# Fermi velocity and density of states near the Fermi level of crystals of three elements

Here we look at 9 crystals of three elements. Their Fermi velocity and density of states near the Fermi level, given in the table, come from calculations with PBE carried out in the unnamed code.

| crystal | mean Fermi velocity (×10⁵ m/s) | DOS within 0.2 eV of the Fermi level (states/eV per atom) |
|---|---|---|
| ScHfCu2 (P4/mmm) | 2.5 | 1.145 |
| Ni2PBr (P-6m2) | 2.6 | 0.925 |
| NiCuIr (Fmm2) | 2.8 | 1.304 |
| Au2PtIr (P-6m2) | 3.1 | 1.256 |
| VMoN2 (P4/mmm) | 3.7 | 0.827 |
| BaSiGe (R3m) | 3.8 | 0.254 |
| NiIrW2 (Pmmm) | 3.8 | 0.724 |
| Ni2CuSn (Heusler) | 6.1 | 0.566 |
| TaNbC2 (P4/mmm) | 8.6 | 0.340 |

If we order the crystals by density of states near the Fermi level, the Fermi velocity mostly decreases along the list, so a higher density of states near the Fermi level tends to come with a lower Fermi velocity. A case that runs against it is NiCuIr, whose density of states near the Fermi level of 1.304 states/eV per atom exceeds the 1.145 states/eV per atom of ScHfCu2, while its Fermi velocity of 2.8 ×10⁵ m/s is higher than the value for ScHfCu2, 2.5 ×10⁵ m/s.

The density of states near the Fermi level ranges from 0.254 states/eV per atom for BaSiGe up to 1.304 states/eV per atom for NiCuIr. Among the crystals, 3 contain iridium. Their mean density of states near the Fermi level is 1.095 states/eV per atom, against 0.676 states/eV per atom for the others.